For 8 crystals of space group P6_3/mmc I calculated density and density of states near the Fermi level with vdW-DF-C09. The runs were done in SIESTA 5.4.2, and the results are in the table.

```
crystal  density (g/cm³)  DOS within 0.2 eV of the Fermi level (states/eV per atom)
Ti2Ga               5.81                                                      1.158
Y2In                5.94                                                      1.335
NbSe2               6.34                                                      0.985
TaSe2               8.59                                                      0.838
InCu2               9.00                                                      0.186
InAg2               9.79                                                      0.236
LaGaAu              9.81                                                      0.726
InAu2              14.94                                                      0.255
```

As density goes up, density of states near the Fermi level mostly goes down: entries with a higher density usually show a lower density of states near the Fermi level. Compare LaGaAu with InCu2: density 9.81 g/cm³ against 9.00 g/cm³, so LaGaAu has the higher density. Its density of states near the Fermi level, 0.726 states/eV per atom, is still higher than the 0.186 states/eV per atom of InCu2.